Below are the volume per atom, band gap and density of 15 crystals of space group Pmn2_1 that contain oxygen. The calculations used PBE as implemented in CP2K.

\begin{tabular}{lrrr}
\hline
crystal & volume per atom (Å³) & band gap (eV) & density (g/cm³) \\
\hline
LaTaO4 & 24.57 & 4.1 & 4.324 \\
LuTaO4 & 21.34 & 4.4 & 5.445 \\
ZrTiO4 & 19.25 & 3.2 & 2.919 \\
HfTiO4 & 18.88 & 3.4 & 4.257 \\
TaTeO & 18.38 & 0.0 & 9.775 \\
LaNbO4 & 16.13 & 2.7 & 5.077 \\
HgSO4 & 13.83 & 1.3 & 5.936 \\
NbAlO4 & 13.47 & 2.4 & 3.778 \\
TaVO5 & 13.20 & 1.6 & 5.603 \\
TaNbO4 & 12.03 & 0.0 & 7.774 \\
ScNbO4 & 11.82 & 2.6 & 4.728 \\
NbMoO4 & 11.72 & 0.0 & 5.973 \\
HfGeO4 & 11.17 & 1.7 & 7.805 \\
WGeO4 & 10.61 & 0.0 & 8.362 \\
AlHO2 & 7.24 & 5.7 & 3.438 \\
\hline
\end{tabular}

The density ranges from 2.919 g/cm³ for ZrTiO4 to 9.775 g/cm³ for TaTeO. The density and the band gap tend to move in opposite directions: a higher density usually comes with a smaller band gap. LuTaO4 and NbAlO4 run counter to this tendency. The density of LuTaO4 (5.445 g/cm³) exceeds that of NbAlO4 (3.778 g/cm³), whereas the band gap of LuTaO4 (4.4 eV) is larger than that of NbAlO4 (2.4 eV).